## Crystals of four elements and their calculated Fermi velocities

For 7 crystals of four elements, the Fermi velocities were obtained from PBE calculations in Quantum ESPRESSO and are collected in the following table. The mean atomic mass was obtained from the formula and not from the calculations.

\begin{tabular}{lrrr}
\hline
crystal & structure & mean Fermi velocity (×10⁵ m/s) & mean atomic mass (u) \\
\hline
NbVPC & R3m & 3.380 & 46.7 \\
MnNiTeSe & P3m1 & 3.955 & 80.1 \\
HgSnTeS & P4/mmm & 7.315 & 119.7 \\
WMoCO & P3m1 & 2.943 & 77.0 \\
MgCuSeS & Pmm2 & 2.904 & 49.7 \\
AlCuAgRh & F-43m & 6.739 & 75.3 \\
GaInSbN & Pmm2 & 7.201 & 80.1 \\
\hline
\end{tabular}

The Fermi velocity ranges from 2.904 ×10⁵ m/s for MgCuSeS to 7.315 ×10⁵ m/s for HgSnTeS. Crystals with a higher mean atomic mass tend to have a higher Fermi velocity as well. A deviation is observed for MnNiTeSe compared with AlCuAgRh. Its mean atomic mass is higher (80.1 u against 75.3 u), but its Fermi velocity (3.955 ×10⁵ m/s) is lower than that of AlCuAgRh (6.739 ×10⁵ m/s).